Calculated band gaps for 7 crystals of space group R3m follow. Method: HSEsol, program: VASP 6.6.1. Geometry came from a prior r2SCAN+rVV10 relaxation. Mean atomic mass follows directly from composition and needs no calculation.

```
crystal    mean atomic mass (u)  band gap (eV)
GeSiC2                    31.18          1.851
InSbAsP                   85.62          0.000
AlSbAsP                   63.66          0.000
GeBi2Te4                 143.00          0.544
GeSb2S4                   63.48          0.331
ScGeBiTe4                119.57          1.073
BSbAsP                    59.62          0.000
```

Averaged over the 4 crystals that contain antimony, band gap is 0.083 eV. Over the remaining crystals it is 1.156 eV. In this set, mean atomic mass does not follow band gap in any clear way.